All entries in the table below, the elastic constant C44 and elastic constant C12 of 11 crystals of space group R3m that contain carbon, are results of calculations with PET-MAD-S 1.6 performed in UPET.

| crystal | C44 (GPa) | C12 (GPa) |
|---|---|---|
| HfTa2WC4 | 205.4 | 146.44 |
| HfTa2MoC4 | 203.9 | 149.09 |
| Hf2Nb2VC5 | 191.7 | 131.40 |
| Si4Ge3SnC8 | 136.8 | 91.75 |
| Y2Hf3PC4 | 124.7 | 69.47 |
| SiSnC3 | 97.9 | 144.44 |
| HfNbSiC | 91.8 | 94.45 |
| TiNbGeC | 81.5 | 89.22 |
| Ga2CS | 39.4 | 60.80 |
| Si3Ge4Pb2C | 25.6 | 53.00 |
| SiPb2C | 23.9 | 35.36 |

On the whole, the elastic constant C44 is higher in crystals whose elastic constant C12 is higher, although not in every case. One exception is SiSnC3: its elastic constant C12 of 144.44 GPa is higher than that of Si4Ge3SnC8 (91.75 GPa), but its elastic constant C44, 97.9 GPa, is lower than the 136.8 GPa of Si4Ge3SnC8. It is instructive to look at HfTa2WC4 and SiSnC3. Their elastic constant C12 hardly differs (146.44 GPa, 144.44 GPa), but the elastic constant C44 of HfTa2WC4 is 205.4 GPa and that of SiSnC3 is 97.9 GPa.

Whether every crystal listed here can be made is not something these calculations can answer, and some are known only on paper.